Calculations with PET-MAD-S 1.6 in UPET supply the maximum zone-centre phonon frequency without LO shift, minimum optical phonon frequency and elastic constant C13 of 13 crystals that contain potassium, which the following table sets side by side. Unlike the other columns, the mean atomic mass needs no calculation beyond the formula itself.

```
crystal,structure,"max. phonon at Γ, no LO shift (cm⁻¹)",mean atomic mass (u),min. optical phonon at Γ (cm⁻¹),C13 (GPa)
K6BiSb,P-6m2,132.86,70.7,35.76,4
K2InAs,P6_3/mmc,134.19,67.0,-63.85,6
KNaI2,R-3m,151.51,79.0,53.98,11
K6SeC,P-6m2,211.17,40.7,14.58,7
K2Mg2SbP,P4mm,306.49,46.6,89.36,15
K2Mg2SbP,P3m1,314.66,46.6,34.85,6
K2CaIN,P4/mmm,387.55,51.8,-63.94,14
K2ZnCl2F2,I4/mmm,487.34,36.1,-54.97,23
K2AgF4,I4/mmm,495.03,37.4,53.29,36
KBiF6,P4_2/mcm,587.87,45.3,-40.47,17
KHCl2,I4/mcm,833.61,27.8,74.18,10
K4BeAsP,R3m,837.30,38.8,48.79,9
KLi2BN2,I4/mmm,1708.24,15.3,123.19,35
```

The highest maximum zone-centre phonon frequency without LO shift belongs to KLi2BN2 (1708.24 cm⁻¹) and the lowest to K6BiSb (132.86 cm⁻¹). Sort the crystals by mean atomic mass, and their maximum zone-centre phonon frequencies without LO shift mostly run the other way. Compare K2CaIN with K6SeC. The mean atomic mass is higher for K2CaIN, 51.8 u against 40.7 u, and still the maximum zone-centre phonon frequency without LO shift of K2CaIN is higher: 387.55 cm⁻¹ against 211.17 cm⁻¹. The phonon table follows a common convention: it writes imaginary frequencies as negative values. Any such value signals that the structure is not stable as it stands.